For 6 germanium-doped crystals that contain tellurium, the change in volume per atom, substitution energy and distance to the site's neighbours were computed at the HSE06 level with the unnamed plane-wave code. The table gives the results.

```
crystal     crystal structure                      defect  change in volume (%)  substitution energy (eV)  mean distance to neighbours (Å)
Cu2HgSiTe4              I-42m  Ge-doped, cell of 40 atoms                  0.46                     0.068                             2.62
GaTe                rock salt  Ge-doped, cell of 54 atoms                  0.19                     0.532                             2.94
InTe                rock salt  Ge-doped, cell of 32 atoms                 −0.66                     0.715                             3.03
In3AgP2Te2              P-4m2  Ge-doped, cell of 32 atoms                  0.52                     1.307                             2.60
GaCd2AgTe4              I-42m  Ge-doped, cell of 32 atoms                  0.83                     1.679                             2.74
GaAgTe2                 I-42d  Ge-doped, cell of 32 atoms                  0.89                     1.688                             2.75
```

No crystal in the table exceeds the substitution energy of Ge-doped GaAgTe2, and none falls below that of Ge-doped Cu2HgSiTe4. The substitution energy and the change in volume per atom tend to move together. Where the substitution energy is higher, the change in volume per atom is mostly larger too. Ge-doped InTe and Ge-doped Cu2HgSiTe4 go against this tendency. Ge-doped InTe has the higher substitution energy (0.715 eV against 0.068 eV), yet its change in volume per atom, −0.66 %, is smaller than that of Ge-doped Cu2HgSiTe4, 0.46 %. Crystals that contain silver (3 in the table) reach a mean substitution energy of 1.558 eV, compared with 0.438 eV for the rest. The defects are neutral, and their energies are for atoms exchanged with the pure elements.